### Density and degree of spin polarisation near the Fermi level in crystals that contain cobalt, calculated values

LDA calculations in VASP supply the density and degree of spin polarisation near the Fermi level for the 8 crystals that contain cobalt of this table.

```
crystal	structure	density (g/cm³)	degree of spin polarisation (%)
FeCoC2O6	R-3	4.5	99
Mn2CoAuO4	Pmmm	8.8	28
MnGa2Co	Heusler	9.2	80
CoGeBi2O6	R3	9.3	100
FeCo2Ni3	P2/m	9.5	60
Fe3Co4Pt	I4/mmm	11.2	34
AlCoCuIr	P3m1	11.6	19
CoIr	R-3m	17.2	0
```

The density ranges from 4.5 g/cm³ for FeCoC2O6 to 17.2 g/cm³ for CoIr. Where the degree of spin polarisation near the Fermi level is higher, the density is usually lower. CoGeBi2O6 has a higher degree of spin polarisation near the Fermi level than Mn2CoAuO4 (100 % against 28 %). Its density, at 9.3 g/cm³, is nevertheless higher than the 8.8 g/cm³ of Mn2CoAuO4. Crystals that contain oxygen, 3 in number, average 7.5 g/cm³ in density. The remaining ones average 11.7 g/cm³.